Maximum atomic spin moment, degree of spin polarisation near the Fermi level and density of states near the Fermi level of crystals with the rock-salt structure

All values in the following table come from r2SCAN calculations in VASP 6.6.1 and give the maximum atomic spin moment, degree of spin polarisation near the Fermi level and density of states near the Fermi level of 14 crystals with the rock-salt structure.

```
crystal	max. spin moment of an atom (μB)	degree of spin polarisation (%)	DOS within 0.2 eV of the Fermi level (states/eV per atom)
ErSb	2.685	94.08	3.616
ErAs	2.756	96.12	3.477
NdTe	3.098	86.26	2.131
HoSe	3.573	84.33	1.961
CoO	2.690	99.42	1.815
NdSe	3.050	83.20	1.714
FeS	3.618	94.54	1.117
VCl	3.207	78.07	0.843
FeO	3.678	99.92	0.600
GdS	6.750	22.84	0.552
CrC	2.201	75.24	0.464
CrN	2.870	72.81	0.294
GdAs	6.787	76.90	0.060
TbAs	5.828	66.02	0.058
```

On the whole, the degree of spin polarisation near the Fermi level follows the density of states near the Fermi level: where the density of states near the Fermi level is higher, the degree of spin polarisation near the Fermi level tends to be higher too. The tendency does not hold for NdTe and FeO. Although the density of states near the Fermi level of NdTe is higher (2.131 states/eV per atom against 0.600 states/eV per atom), its degree of spin polarisation near the Fermi level is lower than that of FeO (86.26 % against 99.92 %). The highest density of states near the Fermi level in the table belongs to ErSb (3.616 states/eV per atom), and the lowest to TbAs (0.058 states/eV per atom).